### Table of maximum atomic spin moment and gap between filled and empty levels for point defects in crystals that contain tin

The table lists the maximum atomic spin moment and gap between filled and empty levels of 7 point defects in crystals that contain tin, calculated with PBEsol in VASP.

```
crystal     crystal structure                        defect  max. spin moment of an atom (μB)  gap between filled and empty levels (eV)
Cu2ZnSnS4                 I-4    Cr-doped, cell of 32 atoms                             2.140                                     0.311
ZnSnO3                    R3c    Cu-doped, cell of 40 atoms                             0.610                                     0.000
SnSiO4                     P2                       4.17% N                             0.491                                     0.769
CdSnO3                    R32                       16.7% N                             0.442                                     0.000
ZnCdSnO4                 Pmma  Zn vacancy, cell of 27 atoms                             0.416                                     0.000
Cs2SnSe3                 C2/m                      8.33% Sr                             0.175                                     0.040
In2Cd3SnO8                 Cm    Hg-doped, cell of 28 atoms                             0.172                                     0.017
```

The 3 crystals that contain cadmium have a mean gap between filled and empty levels of 0.006 eV, the others one of 0.280 eV. Across these crystals, the maximum atomic spin moment gives no clear indication of the gap between filled and empty levels.